In VASP 6.6.1, with r2SCAN, the mean nearest-neighbour distance, band gap and density were calculated for 8 crystals of four elements, and the table reports the results.

| crystal | structure | mean nearest-neighbour distance (Å) | band gap (eV) | density (g/cm³) |
|---|---|---|---|---|
| AlB3Sb2As2 | Pm | 2.2172 | 0.00 | 5.1 |
| Sr2ZrSnO6 | P4/mcc | 2.1757 | 4.11 | 5.9 |
| NaBiSO | I4_1md | 2.4060 | 0.61 | 6.1 |
| TaPb2BiO6 | C2/m | 2.1331 | 2.04 | 9.9 |
| Ca3ZrHfO7 | I4mm | 2.1364 | 3.77 | 5.0 |
| MgCd2SnO4 | P3m1 | 2.1289 | 0.00 | 5.6 |
| InB5Sb4P2 | P3m1 | 2.1729 | 0.00 | 5.5 |
| KGaSeO | Pmm2 | 2.2208 | 0.00 | 3.8 |

The density gives no clear indication of the mean nearest-neighbour distance here. At 2.4060 Å, the mean nearest-neighbour distance of NaBiSO is the largest in the set. That of MgCd2SnO4, 2.1289 Å, is the smallest.